Band gaps of crystals of space group P1

This entry holds the band gaps of 6 crystals of space group P1, as calculated with mBJ in VASP. The crystal structures had been relaxed with PBEsol before these calculations. The mean atomic mass column comes from the formulas, not from the calculations.

| crystal | band gap (eV) | mean atomic mass (u) |
|---|---|---|
| ZnCdHgTe3 | 1.33 | 127 |
| ZnBe2Cd3Te6 | 2.39 | 99 |
| Na2ZnSnO4 | 3.13 | 37 |
| ZnBe2Cd3S6 | 3.36 | 51 |
| Y2TaNbO8 | 3.76 | 48 |
| Mg4Si3GeN8 | 5.14 | 23 |

Broadly, a larger band gap comes with a lower mean atomic mass in this table, although the pattern is not strict. Compare ZnBe2Cd3S6 and Na2ZnSnO4: band gap 3.36 eV and 3.13 eV, mean atomic mass 51 u and 37 u. Here the crystal with the larger band gap has the higher mean atomic mass, against the trend.

The largest band gap in the table belongs to Mg4Si3GeN8 (5.14 eV), the smallest to ZnCdHgTe3 (1.33 eV). For the 3 entries that contain cadmium, the mean band gap is 2.36 eV. The remaining entries give 4.01 eV.